Results for films with (0001) faces: ionisation energy and electron affinity

I computed the ionisation energy and electron affinity for 8 films with (0001) faces with HSE06, using VASP, and collect the results in the following table. The geometries come from a prior relaxation with PBE.

```
crystal      crystal structure                               film  ionisation energy (eV)  electron affinity (eV)
GeO2(0001)                   –             10 Å, O at the surface                   9.598                   4.482
K3P(0001)             P6_3/mmc                             10.1 Å                   2.376                   1.655
Ge3N4(0001)             P6_3/m                              7.8 Å                   6.751                   4.948
Ge(0001)              P6_3/mmc                   10.1 Å, H-capped                   4.725                   3.958
Si3N4(0001)             P6_3/m                              4.4 Å                   6.625                   4.169
Ge4Cl(0001)                  –  13 Å, H-capped, Cl at the surface                   6.290                   5.556
SiSn(0001)               P-6m2                   21.1 Å, H-capped                   4.677                   3.972
In2S3(0001)               R-3c                             11.9 Å                   7.401                   5.657
```

In most cases, the crystal with the higher ionisation energy also has the larger electron affinity. One counterexample is GeO2(0001) compared with Ge4Cl(0001). Its ionisation energy is higher (9.598 eV versus 6.290 eV), while its electron affinity is smaller (4.482 eV versus 5.556 eV). The electron affinity is largest for In2S3(0001), with 5.657 eV, and smallest for K3P(0001), with 1.655 eV.